## Calculated minimum optical phonon frequency, minimum direct gap and volume per atom of crystals of two elements

The table below lists the minimum optical phonon frequency, minimum direct gap and volume per atom of 10 crystals of two elements. All values were calculated with HSE06 in the unnamed plane-wave code.

| crystal | structure | min. optical phonon at Γ (cm⁻¹) | minimum direct gap (eV) | volume per atom (Å³) |
|---|---|---|---|---|
| CdSe | wurtzite | 36.79 | 1.530 | 29.0 |
| Cu2Se | Pn-3m | 31.89 | 2.837 | 24.0 |
| SiS2 | P3_221 | 59.76 | 3.705 | 21.8 |
| SiGe | P6_3mc | 68.07 | 1.307 | 21.4 |
| Ca2C | antifluorite | 232.88 | 0.831 | 20.5 |
| Cu2S | Pn-3m | 39.30 | 2.796 | 20.5 |
| Mg2C | antifluorite | 381.37 | 2.337 | 13.2 |
| Cu2O | Pn-3m | 91.30 | 1.960 | 13.1 |
| HfO2 | P4_2/nmc | 78.35 | 6.412 | 11.1 |
| SiC | P6_3mc | 198.73 | 4.381 | 10.3 |

Crystals with a larger volume per atom tend to have a lower minimum optical phonon frequency, though the trend has exceptions. Ca2C runs against this trend. Its volume per atom is larger than that of HfO2 (20.5 Å³ against 11.1 Å³), yet its minimum optical phonon frequency is higher (232.88 cm⁻¹ against 78.35 cm⁻¹).

Likewise, Mg2C has a larger volume per atom than SiC (13.2 Å³ and 10.3 Å³), while its minimum optical phonon frequency of 381.37 cm⁻¹ is higher than the 198.73 cm⁻¹ found for SiC. Mg2C and Cu2O have nearly the same volume per atom (13.2 Å³ and 13.1 Å³), but their minimum optical phonon frequencies differ clearly: 381.37 cm⁻¹ against 91.30 cm⁻¹.